This data set lists the minimum optical phonon frequency and elastic constant C13 of 13 crystals that contain zinc, all calculated with PET-OMat-S in UPET.

```json
[
  {"crystal": "Zn2CrFe", "structure": "P4/mmm", "min. optical phonon at Γ (cm⁻¹)": 163.96, "C13 (GPa)": 83.4},
  {"crystal": "LaVZn2", "structure": "P4/mmm", "min. optical phonon at Γ (cm⁻¹)": 91.37, "C13 (GPa)": 46.0},
  {"crystal": "NaZnGe", "structure": "P4/nmm", "min. optical phonon at Γ (cm⁻¹)": 76.28, "C13 (GPa)": 25.4},
  {"crystal": "ZnBe3Se2S2", "structure": "R3m", "min. optical phonon at Γ (cm⁻¹)": 67.07, "C13 (GPa)": 34.5},
  {"crystal": "MgZn2Se2S", "structure": "I-4m2", "min. optical phonon at Γ (cm⁻¹)": 64.76, "C13 (GPa)": 45.1},
  {"crystal": "Hf4Zn3", "structure": "P6/mmm", "min. optical phonon at Γ (cm⁻¹)": 62.05, "C13 (GPa)": 59.8},
  {"crystal": "Ti4ZnPbC2", "structure": "P-6m2", "min. optical phonon at Γ (cm⁻¹)": 59.08, "C13 (GPa)": 54.5},
  {"crystal": "Zn2AuPtGe2", "structure": "R3m", "min. optical phonon at Γ (cm⁻¹)": 32.93, "C13 (GPa)": 80.0},
  {"crystal": "MgZn5Se2S4", "structure": "P3m1", "min. optical phonon at Γ (cm⁻¹)": 32.71, "C13 (GPa)": 34.6},
  {"crystal": "Zn2HgTe3", "structure": "P3m1", "min. optical phonon at Γ (cm⁻¹)": 25.61, "C13 (GPa)": 22.9},
  {"crystal": "Zn2Hg6Te6SeS", "structure": "R3m", "min. optical phonon at Γ (cm⁻¹)": 12.38, "C13 (GPa)": 22.3},
  {"crystal": "CsZn4AsN2", "structure": "P4/mmm", "min. optical phonon at Γ (cm⁻¹)": -26.68, "C13 (GPa)": 22.0},
  {"crystal": "Zn2Ge2Te3Se", "structure": "P4/mmm", "min. optical phonon at Γ (cm⁻¹)": -100.81, "C13 (GPa)": 20.3}
]
```

Crystals with a higher minimum optical phonon frequency mostly have a higher elastic constant C13 as well, though not in every case. NaZnGe and Zn2AuPtGe2 go against this tendency. The minimum optical phonon frequency of NaZnGe (76.28 cm⁻¹) is higher than that of Zn2AuPtGe2 (32.93 cm⁻¹), yet its elastic constant C13 (25.4 GPa) is lower than the elastic constant C13 of Zn2AuPtGe2 (80.0 GPa).

Zn2AuPtGe2 and MgZn5Se2S4 are a useful pair to compare. Their minimum optical phonon frequency is nearly equal, 32.93 cm⁻¹ and 32.71 cm⁻¹, while the elastic constant C13 differs clearly, 80.0 GPa and 34.6 GPa. Zn2CrFe has the highest minimum optical phonon frequency in this set, 163.96 cm⁻¹, while Zn2Ge2Te3Se has the lowest, -100.81 cm⁻¹. Averaged over the 3 crystals that contain tellurium, the minimum optical phonon frequency is -20.94 cm⁻¹. For the remaining crystals the mean is 62.35 cm⁻¹. Where a phonon frequency is listed with a minus sign, the frequency is imaginary. A structure with such a mode is not stable in the form shown here.